The following table gives the minimum direct gap and ionisation energy for 9 single layers. The values are results of PW91 calculations run in GPAW. Prior to these calculations, the structures had been relaxed with PBE+D3(BJ).

| crystal | minimum direct gap (eV) | ionisation energy (eV) |
|---|---|---|
| TiSeS | 0.87 | 6.2 |
| ZrSnS4 | 0.78 | 6.5 |
| Hf2SnS6 | 1.52 | 6.6 |
| ZrHf3Se7S | 0.42 | 5.5 |
| MoSe2 | 1.54 | 5.3 |
| PtSe2 | 1.54 | 5.7 |
| WMo2S6 | 1.80 | 5.9 |
| InAgCl4 | 1.98 | 6.5 |
| Hf3TiSe7S | 0.34 | 5.5 |

Among the entries, InAgCl4 has the largest minimum direct gap, at 1.98 eV, and Hf3TiSe7S has the smallest minimum direct gap, at 0.34 eV. Comparing the columns for ionisation energy and minimum direct gap reveals no consistent trend. Taken as a group, the 6 crystals that contain sulfur have a mean minimum direct gap of 0.96 eV, against 1.69 eV for the rest of the table.